Computed lattice parameter a, density and formation energy in crystals of space group P3m1 that contain arsenic

The following table gives the lattice parameter a, density and formation energy of 13 crystals of space group P3m1 that contain arsenic. Every value in it was calculated with HSE06 in VASP 6.6.1.

<table>
<tr><th>crystal</th><th>a (Å)</th><th>density (g/cm³)</th><th>formation energy (eV/atom)</th></tr>
<tr><td>Ga6SbAs4P</td><td>4.0289</td><td>5.157</td><td>-0.3991</td></tr>
<tr><td>Mg4ZnHgAs4</td><td>4.2134</td><td>5.273</td><td>-0.5031</td></tr>
<tr><td>Mg2HgAs2</td><td>4.2704</td><td>6.112</td><td>-0.4223</td></tr>
<tr><td>Al6SbAs4P</td><td>4.0362</td><td>3.626</td><td>-0.5572</td></tr>
<tr><td>Al2Ga4As3P3</td><td>3.9270</td><td>4.167</td><td>-0.5302</td></tr>
<tr><td>SrMg2AsP</td><td>4.3512</td><td>3.347</td><td>-1.0907</td></tr>
<tr><td>Al2SbAs</td><td>4.1754</td><td>4.001</td><td>-0.4148</td></tr>
<tr><td>GaInAs2</td><td>4.1597</td><td>5.395</td><td>-0.3810</td></tr>
<tr><td>Al5InAs6</td><td>4.0524</td><td>4.080</td><td>-0.5740</td></tr>
<tr><td>Ga2SbAs</td><td>4.1673</td><td>5.396</td><td>-0.3094</td></tr>
<tr><td>Al3Ga2InAs6</td><td>4.0506</td><td>4.580</td><td>-0.5150</td></tr>
<tr><td>BaMg2AsP</td><td>4.4184</td><td>3.746</td><td>-1.0850</td></tr>
<tr><td>CaMg2AsP</td><td>4.2877</td><td>2.887</td><td>-1.0744</td></tr>
</table>

If I compare two crystals from the table, the one with the higher density more often than not has the higher formation energy. Not every pair fits. For Al3Ga2InAs6 and Al2SbAs the density is 4.580 g/cm³ and 4.001 g/cm³, the formation energy -0.5150 eV/atom and -0.4148 eV/atom, so Al3Ga2InAs6 has the lower formation energy in spite of its higher density. The density ranges from 2.887 g/cm³ for CaMg2AsP up to 6.112 g/cm³ for Mg2HgAs2.